The table lists maximum atomic spin moments for 6 crystals that contain rhodium, calculated with revPBE in SIESTA. Structures were relaxed beforehand with PBEsol. The mean atomic mass is not a calculated result but follows from the formula.

```
crystal    structure  max. spin moment of an atom (μB)  mean atomic mass (u)
CuRh2O4       spinel                             0.000                    48
SrCaRh3O8        R3m                             0.163                    43
Rh3O4          Fd-3m                             1.696                    53
CoCuRh4O8      F-43m                             2.471                    47
MnNiRhSn       F-43m                             3.625                    84
MnNiRhGe       F-43m                             3.640                    72
```

- In this table, a larger maximum atomic spin moment usually comes with a higher mean atomic mass.
- Not every pair fits. Although the maximum atomic spin moment of SrCaRh3O8 is larger than that of CuRh2O4 (0.163 μB, 0.000 μB), its mean atomic mass, 43 u, is lower than the 48 u of CuRh2O4.
- No crystal in the table exceeds MnNiRhGe in maximum atomic spin moment (3.640 μB), and none falls below CuRh2O4 (0.000 μB).